We start with a table of 10 films that contain magnesium. Its columns show the band gap, ionisation energy and electron affinity, each calculated with Quantum ESPRESSO 7.5 at the LDA level. These calculations start from crystal structures that had been relaxed with another method, namely PBE.

| crystal | crystal structure | film | band gap (eV) | ionisation energy (eV) | electron affinity (eV) |
|---|---|---|---|---|---|
| MgBeO2(11-20) | P3m1 | 4.5 Å | 3.29 | 5.8 | 2.52 |
| MgO(110) | rock salt | 7.5 Å | 1.87 | 5.0 | 3.11 |
| MgAl2N2(11-20) | R-3m | 9.1 Å | 0.82 | 4.3 | 3.44 |
| Mg2Sn(111) | antifluorite | 3.9 Å | 0.27 | 3.9 | 3.65 |
| MgF2(100) | – | 9 Å, F at the surface | 6.14 | 9.8 | 3.70 |
| Mg2SeS(11-20) | R3m | 8.3 Å | 2.73 | 6.5 | 3.73 |
| Mg2ClF3(100) | – | 9 Å, Cl at the surface | 2.98 | 7.4 | 4.44 |
| MgZn3Cd2O6(10-10) | – | 10 Å, Cd at the surface | 1.06 | 6.2 | 5.14 |
| MgZn3CdHgO6(10-10) | – | 10 Å, Hg at the surface | 1.18 | 6.4 | 5.25 |
| MgCd2O3(10-10) | P-3m1 | 5.6 Å | 0.66 | 6.0 | 5.32 |

Of the crystals in the table, MgF2(100) has the largest band gap, at 6.14 eV, and Mg2Sn(111) has the smallest, at 0.27 eV. In most cases, a crystal whose band gap is larger also has a higher ionisation energy. Compared with MgZn3CdHgO6(10-10), MgBeO2(11-20) has the larger band gap (3.29 eV against 1.18 eV), yet its ionisation energy of 5.8 eV is lower than the 6.4 eV of MgZn3CdHgO6(10-10). Comparing MgO(110) with MgZn3Cd2O6(10-10) gives another counter-example. Of the two, MgO(110) has the larger band gap, 1.87 eV rather than 1.06 eV, and yet the ionisation energy of MgO(110), 5.0 eV, is lower than the 6.2 eV found for MgZn3Cd2O6(10-10). Splitting the table in two is useful here: the 3 crystals that contain cadmium average 0.97 eV in band gap, and the others average 2.59 eV.